The following 10 crystals of space group Pm-3m were calculated with PET-OMat-S, using UPET 0.3.1. For each crystal the table shows the Young's modulus, elastic constant C12 and transverse speed of sound.

```json
[
  {"crystal": "Ca3GeAs", "Young's modulus (GPa)": 49.84, "C12 (GPa)": 9, "transverse speed of sound (km/s)": 2.74},
  {"crystal": "Ca3GeP", "Young's modulus (GPa)": 55.58, "C12 (GPa)": 12, "transverse speed of sound (km/s)": 3.07},
  {"crystal": "Ca3GeN", "Young's modulus (GPa)": 90.31, "C12 (GPa)": 30, "transverse speed of sound (km/s)": 3.48},
  {"crystal": "Fe4N", "Young's modulus (GPa)": 93.77, "C12 (GPa)": 90, "transverse speed of sound (km/s)": 2.16},
  {"crystal": "SbO", "Young's modulus (GPa)": 98.30, "C12 (GPa)": 58, "transverse speed of sound (km/s)": 2.32},
  {"crystal": "Fe4C", "Young's modulus (GPa)": 131.25, "C12 (GPa)": 144, "transverse speed of sound (km/s)": 2.53},
  {"crystal": "ZnNi3C", "Young's modulus (GPa)": 175.46, "C12 (GPa)": 119, "transverse speed of sound (km/s)": 2.86},
  {"crystal": "TiO", "Young's modulus (GPa)": 313.07, "C12 (GPa)": 96, "transverse speed of sound (km/s)": 5.15},
  {"crystal": "TiTa3B4", "Young's modulus (GPa)": 319.03, "C12 (GPa)": 92, "transverse speed of sound (km/s)": 3.39},
  {"crystal": "ZrRu3C", "Young's modulus (GPa)": 401.25, "C12 (GPa)": 136, "transverse speed of sound (km/s)": 4.06}
]
```

The Young's modulus ranges from 49.84 GPa for Ca3GeAs to 401.25 GPa for ZrRu3C. Crystals with a higher elastic constant C12 mostly have a higher Young's modulus as well, though this is a tendency and not a strict rule.

Compare Fe4C with TiTa3B4. Although Fe4C has the higher elastic constant C12 (144 GPa versus 92 GPa), its Young's modulus of 131.25 GPa is lower than the 319.03 GPa of TiTa3B4. The 3 crystals that contain calcium have a mean Young's modulus of 65.24 GPa, compared with 218.88 GPa for the others. Down the group, the Young's modulus falls steadily: Ca3GeN 90.31 GPa, Ca3GeP 55.58 GPa, Ca3GeAs 49.84 GPa.